Calculations with SevenNet-l3i5, run in SevenNet 0.13.0, supplied the mean nearest-neighbour distance and density of the 11 crystals that contain iron collected in the table below. The mean atomic mass does not come from the calculations at all but simply from the composition in the formula.

| crystal | mean nearest-neighbour distance (Å) | mean atomic mass (u) | density (g/cm³) |
|---|---|---|---|
| LiFeP2O7 (P2_1) | 1.6181 | 22 | 2.92 |
| MgFeF4 (Cmmm) | 2.0113 | 26 | 3.62 |
| Sr2MnFeO6 (Fm-3m) | 2.1079 | 38 | 5.28 |
| La3FeO6 (P3m1) | 2.2842 | 57 | 6.23 |
| Fe2Ni3S2 (R-3m) | 2.2536 | 50 | 6.60 |
| La2FeCoO6 (P4/mmm) | 2.1015 | 49 | 6.82 |
| FeNiB2 (Imma) | 1.9523 | 34 | 6.97 |
| MnFeTe2 (P-3m1) | 2.7554 | 91 | 7.22 |
| TaFeGePbO6 (F-43m) | 2.1572 | 61 | 7.99 |
| Fe3Ni (Fm-3m) | 2.4695 | 57 | 8.10 |
| Fe6Ni3IrRu2 (Cmmm) | 2.4758 | 75 | 10.30 |

Broadly speaking, a higher mean atomic mass goes hand in hand with a higher density in this table. La3FeO6 and FeNiB2 go against the tendency: La3FeO6 has the higher mean atomic mass of the two (57 u against 34 u), while its density is lower (6.23 g/cm³ against 6.97 g/cm³).

Although its atoms are heavier, La3FeO6 is less dense than FeNiB2. The reason is simply that they take up more room, with a volume per atom of 15.143 Å³ compared with 8.108 Å³. Among the 4 entries that contain nickel, the mean density is 7.99 g/cm³, while for the others it is 5.73 g/cm³.